The following table summarises elastic constant C44, Poisson's ratio, Young's modulus and lattice parameter a for 19 crystals with the cubic perovskite structure. The values were computed in SevenNet 0.13.0 at the SevenNet-0 level.

| crystal | C44 (GPa) | Poisson's ratio | Young's modulus (GPa) | a (Å) |
|---|---|---|---|---|
| CaGeO3 | 121.1 | 0.234 | 272 | 3.79 |
| SrGeO3 | 124.8 | 0.225 | 266 | 3.86 |
| BaGeO3 | 123.3 | 0.236 | 229 | 3.98 |
| BaSnO3 | 82.6 | 0.249 | 203 | 4.19 |
| HfSnO3 | 57.1 | 0.309 | 196 | 4.14 |
| AlInO3 | 75.2 | 0.337 | 184 | 3.71 |
| CaNbO3 | 32.1 | 0.357 | 153 | 4.05 |
| SrPbO3 | 45.3 | 0.258 | 149 | 4.29 |
| TaCdO3 | 26.9 | 0.376 | 129 | 4.02 |
| CaRuO3 | 43.9 | 0.390 | 114 | 3.93 |
| RbZnF3 | 33.0 | 0.298 | 81 | 4.19 |
| CsNbSe3 | 17.7 | 0.328 | 59 | 5.21 |
| RbCdF3 | 16.6 | 0.320 | 58 | 4.51 |
| KCdF3 | 12.9 | 0.334 | 53 | 4.47 |
| BaCuF3 | 9.9 | 0.406 | 39 | 4.26 |
| CsGaCl3 | 14.3 | 0.283 | 35 | 5.22 |
| CsCdI3 | 7.2 | 0.319 | 22 | 6.04 |
| CsTlBr3 | 4.7 | 0.319 | 19 | 5.88 |
| CsTlI3 | 1.7 | 0.390 | 7 | 6.27 |

A higher elastic constant C44 mostly goes with a higher Young's modulus. One departure from this is found for CaRuO3 compared with CaNbO3. The elastic constant C44 is higher for CaRuO3 (43.9 GPa against 32.1 GPa), but the Young's modulus is lower (114 GPa against 153 GPa). Of the crystals listed, CaGeO3 has the highest Young's modulus, at 272 GPa, and CsTlI3 the lowest, at 7 GPa. A mean Young's modulus of 256 GPa is obtained for the 3 crystals that contain germanium, compared with 94 GPa for the rest. Each step down the group lowers the Young's modulus, as the series CaGeO3 272 GPa, SrGeO3 266 GPa, BaGeO3 229 GPa shows.